A table of transverse speed of sound and Poisson's ratio for crystals of space group P-4m2

We calculated the transverse speed of sound and Poisson's ratio of 6 crystals of space group P-4m2 with r2SCAN+D3(BJ), using GPAW, and collect the results here.

```
crystal  transverse speed of sound (km/s)  Poisson's ratio
HgCdSe2                               1.4            0.383
Cd2SeS                                1.7            0.379
CdZnS2                                2.3            0.351
Zn2SeS                                2.6            0.306
GaAlP2                                4.1            0.258
GaBP2                                 4.9            0.209
```

The transverse speed of sound is highest for GaBP2, with 4.9 km/s, and lowest for HgCdSe2, with 1.4 km/s. If you sort the table by rising transverse speed of sound, the Poisson's ratio falls at every step.